# Point defects in crystals that contain cadmium: defect formation energy, maximum shift of a host atom and outward shift of the neighbours

Calculated defect formation energy, maximum shift of a host atom and outward shift of the neighbours for 19 point defects in crystals that contain cadmium are given in the table. The calculations used MACE-MPA-0 as implemented in MACE 0.3.16.

```
crystal     crystal structure                                                defect  defect formation energy (eV)  max. shift of a host atom (Å)  mean outward shift of neighbours (Å)
Cd5Se2S3                  R3m             S vacancy (site 2 of 3), cell of 29 atoms                           2.7                           0.72                                -0.271
Cd3Ni3Au2                Pmmm  Au vacancy (next to 4 Cd and 8 Ni), cell of 31 atoms                           1.0                           0.71                                 0.117
ZnCdSiO4           I2_12_12_1             O vacancy (site 1 of 2), cell of 27 atoms                           4.9                           0.57                                -0.064
CdCoAs                 P4/nmm                          As vacancy, cell of 23 atoms                           1.3                           0.54                                 0.202
MgCdCl4                     –                   Cd vacancy, sheet, cell of 23 atoms                           4.5                           0.51                                -0.035
Zn4CdO5                   R3m             O vacancy (site 2 of 5), cell of 29 atoms                           3.9                           0.50                                -0.177
Zn2BeCd3S6               P3m1     Zn-on-Cd antisite (site 2 of 3), cell of 36 atoms                          -0.5                           0.47                                -0.170
CdCu3O4                  P3m1             O vacancy (site 3 of 4), cell of 31 atoms                           1.2                           0.40                                 0.362
Mg2Zn2CdO5                 Cm            Zn vacancy (site 1 of 2), cell of 29 atoms                           4.6                           0.27                                 0.253
Mg6ZnCdO8              P4/mmm            Mg vacancy (site 3 of 3), cell of 31 atoms                           5.5                           0.25                                 0.151
Cd3Hg2S5                  R3m      S-on-Hg antisite (site 2 of 2), cell of 30 atoms                           2.0                           0.19                                -0.008
Mg3Zn2CdO6                 Cm     Cd-on-Zn antisite (site 1 of 2), cell of 36 atoms                           1.0                           0.19                                 0.176
MgCdSn2O6                  R3                          Mg vacancy, cell of 39 atoms                           7.8                           0.17                                 0.105
GaInCdO4                 Imma                          In vacancy, cell of 27 atoms                           8.2                           0.17                                 0.128
Mg2ZnCdO4                  Cm            Zn vacancy (site 1 of 2), cell of 31 atoms                           3.3                           0.17                                 0.113
Zn3Cd3SeS5               P3m1            Zn vacancy (site 3 of 3), cell of 35 atoms                           3.2                           0.13                                 0.073
Be4CdSe2S3                R3m            Be vacancy (site 2 of 4), cell of 29 atoms                           3.4                           0.12                                 0.116
MgCd                     P3m1            Cd vacancy (site 1 of 3), cell of 23 atoms                           0.4                           0.10                                -0.041
In2CdSiAs4              I-42m                   Cd-on-In antisite, cell of 32 atoms                           0.2                           0.06                                -0.004
```

The largest outward shift of the neighbours in the table belongs to the O vacancy in CdCu3O4 (0.362 Å), and the smallest to the S vacancy in Cd5Se2S3 (-0.271 Å). Within this table, knowing the maximum shift of a host atom of a crystal tells one little about its outward shift of the neighbours. The S vacancy in Cd5Se2S3 and the Au vacancy in Cd3Ni3Au2 have nearly the same maximum shift of a host atom (0.72 Å and 0.71 Å), but clearly different outward shifts of the neighbours (-0.271 Å and 0.117 Å). The defect energies are for neutral defects, with atoms exchanged against the pure elements.